Films with (110) faces that contain germanium: mean nearest-neighbour distance and surface energy

For this part of the report we calculated the mean nearest-neighbour distance and surface energy of 10 films with (110) faces that contain germanium using MACE-MPA-0 in MACE 0.3.16, and the results are collected in the table.

| crystal | crystal structure | film | mean nearest-neighbour distance (Å) | surface energy (J/m²) |
|---|---|---|---|---|
| GeSnTe2(110) | P4/mmm | 12.2 Å | 2.8704 | 0.1 |
| NbWGe4(110) | C2/m | 9.3 Å | 2.6978 | 1.5 |
| MoSiGe(110) | I4mm | 9.1 Å | 2.5883 | 1.6 |
| NiPtSiGe(110) | P4mm | 7.0 Å | 2.4629 | 0.8 |
| ZnCo2Ge(110) | Heusler | 8.0 Å | 2.4461 | 1.3 |
| NiIrSiGe(110) | Pmm2 | 4.5 Å | 2.4309 | 0.8 |
| TiNiGe(110) | half-Heusler | 5.9 Å | 2.3673 | 1.8 |
| NiGe(110) | Pnma | 7.2 Å | 2.3236 | 1.4 |
| GeSiC2(110) | P4/mmm | 4.2 Å | 2.0209 | 0.4 |
| ThGeO4(110) | I4_1/amd | 12.8 Å | 1.8758 | 1.0 |

The largest mean nearest-neighbour distance we found belongs to GeSnTe2(110), at 2.8704 Å. The smallest belongs to ThGeO4(110), at 1.8758 Å. We looked for a link between the mean nearest-neighbour distance and the surface energy, but in this table there is no clear one.